The values in the table are computed ones: the substitution energy and density of states near the Fermi level of 7 point defects in crystals that contain copper, from r2SCAN runs in the unnamed plane-wave code.

| crystal | crystal structure | defect | substitution energy (eV) | DOS within 0.4 eV of the Fermi level (states/eV per atom) |
|---|---|---|---|---|
| CuPt7 | Fm-3m | Pd-doped, cell of 32 atoms | 0.01 | 1.127 |
| LuCu5 | F-43m | Fe-doped, cell of 24 atoms | 1.14 | 0.618 |
| CuO | P4_2/mmc | F-doped, cell of 32 atoms | -0.57 | 0.592 |
| Al3NiCuPt | R3m | Au-doped, cell of 24 atoms | -0.10 | 0.439 |
| CaCu2O3 | Pmmn | Sr-doped, cell of 48 atoms | 0.34 | 0.267 |
| Cu5AgSn2 | Pmm2 | Li-doped, cell of 32 atoms | -0.82 | 0.252 |
| LaCuO3 | R-3c | Ag-doped, cell of 40 atoms | 2.18 | 0.243 |

The highest substitution energy belongs to Ag-doped LaCuO3 (2.18 eV), the lowest substitution energy to Li-doped Cu5AgSn2 (-0.82 eV). The density of states near the Fermi level does not follow the substitution energy in any clear way across these crystals.

The defect energies are for neutral defects, with atoms exchanged with the pure elements.